The table below lists the mean nearest-neighbour distance, Drude plasma energy and c-axis thermal expansion coefficient at 300 K of 13 crystals that contain zirconium, calculated with PBEsol in VASP.

| crystal | structure | mean nearest-neighbour distance (Å) | Drude plasma energy (eV) | c-axis thermal expansion coefficient at 300 K (×10⁻⁶/K) |
|---|---|---|---|---|
| ZrTaN2 | P-3m1 | 2.23 | 5.4 | 0.95 |
| ZrHf2C3 | P-3m1 | 2.31 | 3.4 | 5.18 |
| ZrTaC2 | P4/mmm | 2.26 | 6.3 | 5.25 |
| ZrTaC2 | R-3m | 2.25 | 6.1 | 5.27 |
| ZrHfC2 | P4/mmm | 2.32 | 3.2 | 5.43 |
| ZrHfN2 | R-3m | 2.25 | 8.1 | 5.57 |
| ZrHfB2 | P4/mmm | 2.41 | 6.9 | 5.63 |
| Zr2CN | P4/mmm | 2.31 | 6.1 | 5.93 |
| ZrHfN2 | P-6m2 | 2.26 | 5.0 | 6.53 |
| Zr2TaC2N | P-3m1 | 2.27 | 5.8 | 6.55 |
| ZrTaCN | P4/mmm | 2.23 | 7.7 | 6.74 |
| ZrTiN2 | P-6m2 | 2.18 | 4.4 | 7.13 |
| ZrAu2 | I4/mmm | 2.88 | 2.4 | 9.14 |

The values in the table reveal no clear connection between c-axis thermal expansion coefficient at 300 K and Drude plasma energy.